# Calculated density of states near the Fermi level, formation energy and volume per atom for crystals that contain oxygen

Listed below are the density of states near the Fermi level, formation energy and volume per atom of 7 crystals that contain oxygen, as calculated with SCAN+rVV10 in VASP. The mean atomic mass in the table is not a calculated result. It follows directly from the formula.

\begin{tabular}{lrrrrr}
\hline
crystal & structure & DOS within 0.2 eV of the Fermi level (states/eV per atom) & mean atomic mass (u) & formation energy (eV/atom) & volume per atom (Å³) \\
\hline
FeO & rock salt & 0.6 & 35.9 & -1.3240 & 9.582 \\
IrO2 & rutile & 0.5 & 74.7 & -0.9645 & 10.558 \\
CuO & P4\_2/mmc & 0.5 & 39.8 & -0.7944 & 10.665 \\
TiBiO3 & R-3c & 0.4 & 61.0 & -2.2380 & 12.000 \\
TiTaPb2O6 & P4/mmm & 0.3 & 73.9 & -2.4599 & 12.713 \\
TeO2 & Aea2 & 0.0 & 53.2 & -0.8922 & 13.991 \\
AgO & P4\_2/mmc & 0.4 & 61.9 & -0.2404 & 14.252 \\
\hline
\end{tabular}

In most cases, the crystal with the larger volume per atom has the lower density of states near the Fermi level. An exception: AgO has a volume per atom of 14.252 Å³ and TiTaPb2O6 one of 12.713 Å³, so the volume per atom of AgO is larger. Even so, the density of states near the Fermi level of AgO (0.4 states/eV per atom) is higher than that of TiTaPb2O6 (0.3 states/eV per atom).